# Calculated values of density of states near the Fermi level, mean nearest-neighbour distance and work function across films with (110) faces that contain niobium

The table below lists the calculated density of states near the Fermi level, mean nearest-neighbour distance and work function of 11 films with (110) faces that contain niobium. All values were obtained with PBEsol in VASP 6.6.1.

| crystal | crystal structure | film | DOS within 0.2 eV of the Fermi level (states/eV per atom) | mean nearest-neighbour distance (Å) | work function (eV) |
|---|---|---|---|---|---|
| Nb3WC4(110) | – | 13 Å, W at the surface | 0.385 | 2.1534 | 4.83 |
| TiNbCN(110) | P4/mmm | 6.5 Å | 0.397 | 2.1019 | 3.40 |
| Nb3VC4(110) | – | 13 Å, V at the surface | 0.512 | 2.1168 | 4.34 |
| NbAlRu2(110) | Heusler | 8.7 Å | 0.587 | 2.5784 | 4.58 |
| Nb2CN(110) | P4/mmm | 4.4 Å | 0.620 | 2.1617 | 3.35 |
| Ti2NbN3(110) | I4/mmm | 4.3 Å | 0.647 | 2.0843 | 2.91 |
| NbWMo(110) | – | 9 Å, Nb at the surface | 0.781 | 2.6733 | 4.68 |
| Sc2HfNbGa4(110) | – | 8 Å, Hf at the surface | 0.787 | 2.8380 | 3.69 |
| Sc2TiNbGa4(110) | – | 8 Å, Ti at the surface | 0.932 | 2.7942 | 3.76 |
| YNbPd(110) | – | 9 Å, Pd at the surface | 1.074 | 2.6534 | 3.36 |
| TiNb(110) | I4_1/amd | 4.6 Å | 1.407 | 2.5936 | 4.43 |

Crystals with a larger mean nearest-neighbour distance tend to have a higher density of states near the Fermi level as well. Compare Nb3WC4(110) with Ti2NbN3(110). The mean nearest-neighbour distance is larger for Nb3WC4(110) (2.1534 Å against 2.0843 Å), but the density of states near the Fermi level of Nb3WC4(110) is lower (0.385 states/eV per atom against 0.647 states/eV per atom). Sc2HfNbGa4(110) and TiNb(110) likewise do not follow the pattern: with a mean nearest-neighbour distance of 2.8380 Å, Sc2HfNbGa4(110) lies above TiNb(110) at 2.5936 Å, but the density of states near the Fermi level of Sc2HfNbGa4(110), 0.787 states/eV per atom, is lower than the 1.407 states/eV per atom found for TiNb(110). With an almost equal mean nearest-neighbour distance, 2.5784 Å for NbAlRu2(110) and 2.5936 Å for TiNb(110), the two crystals still differ clearly in their density of states near the Fermi level: 0.587 states/eV per atom against 1.407 states/eV per atom. The highest density of states near the Fermi level in the table belongs to TiNb(110) (1.407 states/eV per atom), and the lowest belongs to Nb3WC4(110) (0.385 states/eV per atom). The mean density of states near the Fermi level is 0.479 states/eV per atom among the 4 crystals that contain carbon and 0.888 states/eV per atom among the rest.